## Crystals that contain niobium: mean nearest-neighbour distance and formation energy

This table holds calculated mean nearest-neighbour distance and formation energy for 13 crystals that contain niobium. The method is PBEsol, and the program is GPAW. Unlike the other columns, the mean atomic mass is taken from the formula alone.

```
crystal    structure  mean atomic mass (u)  mean nearest-neighbour distance (Å)  formation energy (eV/atom)
Ti2NbN3         Immm                  38.4                               2.1088                       -1.68
Sr2TiNbO6     P4/mmm                  41.2                               2.1237                       -3.10
TaNbB2            Cc                  73.9                               2.1339                       -0.87
Nb3C2       P6_3/mmc                  60.5                               2.1580                       -0.43
Nb2C            Pnma                  65.9                               2.1632                       -0.58
Hf2Nb4C3        C2/m                  85.0                               2.1765                       -0.61
HfNb2MoN4       P2/m                  64.5                               2.2004                       -1.13
Hf6TaNbC8       C2/m                  90.1                               2.2718                       -0.93
NbVAs2Cl2       P2/m                  60.8                               2.4489                       -0.65
Nb3Ga2        P4/mbm                  83.6                               2.5661                       -0.40
TiNbAl6         C2/m                  37.8                               2.6971                       -0.42
TaNb3Mo2       P-3m1                 108.6                               2.7530                       -0.08
Ti3NbAl12      Im-3m                  35.0                               2.7856                       -0.35
```

Crystals with a larger mean nearest-neighbour distance mostly have a higher formation energy too. Nb3C2 and Hf6TaNbC8 are one counterexample. The mean nearest-neighbour distance of Hf6TaNbC8 (2.2718 Å) is larger than that of Nb3C2 (2.1580 Å), but the formation energy of Hf6TaNbC8 (-0.93 eV/atom) is lower than that of Nb3C2 (-0.43 eV/atom).

The mean nearest-neighbour distance ranges from 2.1088 Å for Ti2NbN3 up to 2.7856 Å for Ti3NbAl12. Sr2TiNbO6 (mean nearest-neighbour distance 2.1237 Å) and TaNbB2 (mean nearest-neighbour distance 2.1339 Å) are nearly level in mean nearest-neighbour distance. In formation energy they differ clearly, -3.10 eV/atom against -0.87 eV/atom.